This table summarizes formation energies of 8 crystals that contain platinum, as computed at the r2SCAN level with GPAW. The formula alone determines the mean atomic mass listed in the table.

```
crystal	structure	formation energy (eV/atom)	mean atomic mass (u)
CoPd3Pt4Si8	Pm	-0.57	86.45
Pd6Pt2SiGe7	Cm	-0.46	97.82
Al6CoPt	P-6m2	-0.44	51.99
Cd3PtTeSe3	P4/mmm	-0.39	112.10
TiPtMo2	P4_2/mmc	-0.32	108.71
Pt3B	Pnma	-0.18	149.01
Cu3Pt2	P-3m1	0.09	116.16
PtIr	CsCl type	0.42	193.65
```

Among all entries, PtIr has the highest formation energy at 0.42 eV/atom, while CoPd3Pt4Si8 has the lowest at −0.57 eV/atom. In general, formation energy and mean atomic mass rise together in this set. This does not hold for Al6CoPt and CoPd3Pt4Si8: Al6CoPt has the higher formation energy (−0.44 eV/atom against −0.57 eV/atom), but its mean atomic mass is lower (51.99 u against 86.45 u).